**Computed effective hole masses for crystals that contain selenium**

The following 16 crystals that contain selenium are shown with effective hole masses. The calculations used r2SCAN and were run in VASP. The crystal structures used here were relaxed beforehand with PBE+D3(BJ). Unlike the other values, the mean atomic mass follows directly from the formula.

\begin{tabular}{lrr}
\hline
crystal & mean atomic mass (u) & hole mass (mₑ) \\
\hline
GaSe (P6\_3/mmc) & 74 & 0.270 \\
GaInTeSe (R3m) & 98 & 0.191 \\
WMoSe2S2 (P-6m2) & 84 & 0.714 \\
Ga3InSe4 (P3m1) & 80 & 0.244 \\
ZrSnSe2S2 (P3m1) & 72 & 0.379 \\
HfSeS (Cm) & 97 & 0.594 \\
WSeS (P-6m2) & 98 & 0.678 \\
Hf5Se4S6 (Cm) & 93 & 0.566 \\
SnSeS (P3m1) & 77 & 0.692 \\
ScSbSe3 (R3m) & 81 & 0.486 \\
In4TeSe2S (P3m1) & 97 & 0.187 \\
Al4TeSe2S (P3m1) & 53 & 0.319 \\
Bi2Sb2TeSe2S3 (Cm) & 104 & 0.283 \\
SnSe2 (CdI2 type) & 92 & 0.522 \\
In6Te3Se2S (Cm) & 105 & 0.129 \\
AlGaIn4Se3S3 (Cm) & 74 & 0.429 \\
\hline
\end{tabular}

The mean atomic mass does not follow the effective hole mass in any clear way. WMoSe2S2 has the largest effective hole mass in the table, 0.714 mₑ. In6Te3Se2S has the smallest effective hole mass, 0.129 mₑ. The 5 crystals that contain tellurium have a mean effective hole mass of 0.222 mₑ. The rest average 0.507 mₑ.

Whether every crystal here can be made is not shown by such calculations. Some exist only on paper.